Calculated phonon-limited resistivity at 300 K and c-axis Drude plasma energy of crystals of space group I4/mmm

The values in the table below are the phonon-limited resistivity at 300 K and c-axis Drude plasma energy of 16 crystals of space group I4/mmm, calculated with r2SCAN using the unnamed plane-wave code. I included the mean atomic mass, though it comes from the formula alone and not from the calculations.

```json
[
  {"crystal": "Pt2Ge", "resistivity from phonons at 300 K (μΩ cm)": 5.9, "c-axis Drude plasma energy (eV)": 9.080, "mean atomic mass (u)": 154.3},
  {"crystal": "Cu3Au", "resistivity from phonons at 300 K (μΩ cm)": 2.6, "c-axis Drude plasma energy (eV)": 8.691, "mean atomic mass (u)": 96.9},
  {"crystal": "Cu3Sn", "resistivity from phonons at 300 K (μΩ cm)": 5.7, "c-axis Drude plasma energy (eV)": 7.553, "mean atomic mass (u)": 77.3},
  {"crystal": "VMo2", "resistivity from phonons at 300 K (μΩ cm)": 4.8, "c-axis Drude plasma energy (eV)": 6.986, "mean atomic mass (u)": 80.9},
  {"crystal": "CaCu2Ge2", "resistivity from phonons at 300 K (μΩ cm)": 9.9, "c-axis Drude plasma energy (eV)": 6.946, "mean atomic mass (u)": 62.5},
  {"crystal": "Ta2Mo3", "resistivity from phonons at 300 K (μΩ cm)": 5.7, "c-axis Drude plasma energy (eV)": 6.609, "mean atomic mass (u)": 129.9},
  {"crystal": "Nb2Mo3", "resistivity from phonons at 300 K (μΩ cm)": 5.3, "c-axis Drude plasma energy (eV)": 6.608, "mean atomic mass (u)": 94.7},
  {"crystal": "Hf2TaC3", "resistivity from phonons at 300 K (μΩ cm)": 16.5, "c-axis Drude plasma energy (eV)": 5.897, "mean atomic mass (u)": 95.7},
  {"crystal": "CuPd2", "resistivity from phonons at 300 K (μΩ cm)": 5.4, "c-axis Drude plasma energy (eV)": 5.814, "mean atomic mass (u)": 92.1},
  {"crystal": "ZrCo2Si2", "resistivity from phonons at 300 K (μΩ cm)": 12.1, "c-axis Drude plasma energy (eV)": 5.590, "mean atomic mass (u)": 53.1},
  {"crystal": "LaCo2Ge2", "resistivity from phonons at 300 K (μΩ cm)": 20.0, "c-axis Drude plasma energy (eV)": 5.135, "mean atomic mass (u)": 80.4},
  {"crystal": "CuPt3", "resistivity from phonons at 300 K (μΩ cm)": 24.2, "c-axis Drude plasma energy (eV)": 4.465, "mean atomic mass (u)": 162.2},
  {"crystal": "CuPd3", "resistivity from phonons at 300 K (μΩ cm)": 15.3, "c-axis Drude plasma energy (eV)": 4.191, "mean atomic mass (u)": 95.7},
  {"crystal": "V3Pd2", "resistivity from phonons at 300 K (μΩ cm)": 22.2, "c-axis Drude plasma energy (eV)": 3.217, "mean atomic mass (u)": 73.1},
  {"crystal": "Al3Ru2", "resistivity from phonons at 300 K (μΩ cm)": 8.4, "c-axis Drude plasma energy (eV)": 3.083, "mean atomic mass (u)": 56.6},
  {"crystal": "HfCu2Si2", "resistivity from phonons at 300 K (μΩ cm)": 26.5, "c-axis Drude plasma energy (eV)": 2.766, "mean atomic mass (u)": 72.4}
]
```

Of all the crystals in the table, Pt2Ge has the highest c-axis Drude plasma energy, at 9.080 eV, while HfCu2Si2 has the lowest, at 2.766 eV. The c-axis Drude plasma energy and the phonon-limited resistivity at 300 K broadly run against each other here, so that a higher c-axis Drude plasma energy usually comes with a lower phonon-limited resistivity at 300 K. Pt2Ge and Nb2Mo3 go against the trend. With a c-axis Drude plasma energy of 9.080 eV, Pt2Ge lies above Nb2Mo3 at 6.608 eV, while its phonon-limited resistivity at 300 K is higher, at 5.9 μΩ cm against 5.3 μΩ cm.